### Crystals of space group R-3m that contain nitrogen compared by mean nearest-neighbour distance, band gap and density

For 10 crystals of space group R-3m that contain nitrogen, the mean nearest-neighbour distance, band gap and density were calculated with optB86b-vdW, using VASP. The results are collected in the table that follows. Unlike the other columns, the mean atomic mass was not calculated but derived from each formula.

| crystal | mean nearest-neighbour distance (Å) | band gap (eV) | mean atomic mass (u) | density (g/cm³) |
|---|---|---|---|---|
| Sc3AlN4 | 2.18 | 0.228 | 27.2 | 4.264 |
| GaAlN2 | 2.06 | 2.267 | 31.2 | 5.785 |
| ScGaN2 | 2.17 | 1.446 | 35.7 | 5.671 |
| CdCN2 | 1.52 | 2.266 | 38.1 | 4.759 |
| ScInN2 | 2.27 | 1.869 | 46.9 | 6.463 |
| YZrN2 | 2.33 | 0.000 | 52.0 | 6.624 |
| GaInN2 | 2.20 | 0.434 | 53.1 | 7.900 |
| AlIn3N4 | 2.24 | 0.731 | 53.4 | 7.590 |
| LaZrN2 | 2.37 | 0.000 | 64.5 | 7.398 |
| LuZrN2 | 2.31 | 0.000 | 73.6 | 9.780 |

Broadly speaking, band gap and mean nearest-neighbour distance move in opposite directions in this table. The tendency does not hold everywhere. For ScInN2, the band gap is 1.869 eV, above the 0.228 eV of Sc3AlN4, but the mean nearest-neighbour distance of ScInN2, 2.27 Å, is larger than that of Sc3AlN4, 2.18 Å.